Calculated effective electron mass and band gap for crystals of three elements

GPAW was used to calculate the effective electron mass and band gap of 17 crystals of three elements with PBEsol, and the results were entered in the table. Before these calculations, all structures had been relaxed using PBE. The mean atomic mass listed for each crystal followed from its formula and was not computed.

\begin{tabular}{lrrrr}
\hline
crystal & structure & electron mass (mₑ) & band gap (eV) & mean atomic mass (u) \\
\hline
ZrHf3O8 & P-43m & 0.99 & 4.1 & 62.89 \\
InB3O6 & C2 & 0.60 & 3.2 & 24.32 \\
RbLuO2 & R-3m & 0.35 & 3.2 & 73.11 \\
LuGaO3 & R32 & 0.29 & 2.6 & 58.54 \\
AlGa3O6 & Cm & 0.26 & 2.4 & 33.21 \\
HfPbO3 & cubic perovskite & 0.27 & 2.3 & 86.74 \\
PbZrO3 & cubic perovskite & 0.27 & 2.2 & 69.28 \\
AgBS2 & I-42d & 0.37 & 1.9 & 45.70 \\
Y2InN3 & Immm & 0.37 & 1.2 & 55.78 \\
ZnIn2O4 & spinel & 0.16 & 1.1 & 51.29 \\
In2TeS & Fdd2 & 0.48 & 0.9 & 97.32 \\
TaSbO4 & Cmmm & 0.45 & 0.9 & 61.12 \\
In2CdO4 & spinel & 0.14 & 0.8 & 58.01 \\
Pb2SeS & R3m & 0.54 & 0.7 & 131.36 \\
InTlTe2 & I4/mcm & 0.17 & 0.5 & 143.60 \\
LiVS3 & R3c & 1.22 & 0.4 & 30.81 \\
ScIn5N6 & Cm & 0.06 & 0.3 & 58.59 \\
\hline
\end{tabular}

Of the crystals listed, LiVS3 had the largest effective electron mass, 1.22 mₑ, and ScIn5N6 had the smallest effective electron mass, 0.06 mₑ. Between the effective electron mass and the band gap, the table revealed no consistent tendency. For the 4 crystals that contain sulfur, the mean effective electron mass came to 0.65 mₑ. The remaining crystals averaged 0.34 mₑ.

PBEsol usually gives band gaps smaller than those measured, and this was expected to apply here as well.